### Crystals that contain titanium, calculated Young's modulus and band gap

Entries: 8 crystals that contain titanium. For each, Young's modulus and band gap as calculated with PBE+D3(BJ) (GPAW).

```
crystal       structure  Young's modulus (GPa)  band gap (eV)
TiPbBr6              R3                  16.14            1.4
TiPbI6               R3                  18.74            0.8
ZrHf2TiBr4N4       Fmm2                  74.45            1.4
TiAsCl             P3m1                  60.53            0.5
Ti2SeS3            P3m1                  81.43            0.0
TiS2              Fd-3m                  84.40            0.0
TiPbCl6              R3                  15.31            2.0
ZrTiS4            P-3m1                  76.12            0.0
```

In most rows a higher Young's modulus goes with a smaller band gap. Counterexample: Young's modulus of ZrHf2TiBr4N4 is higher than that of TiPbI6 (74.45 GPa, 18.74 GPa), yet the band gap of ZrHf2TiBr4N4 is larger (1.4 eV, 0.8 eV). Group series TiPbCl6 15.31 GPa, TiPbBr6 16.14 GPa, TiPbI6 18.74 GPa: Young's modulus goes up at each step. Of all entries, TiS2 has the highest Young's modulus and TiPbCl6 the lowest (84.40 GPa and 15.31 GPa).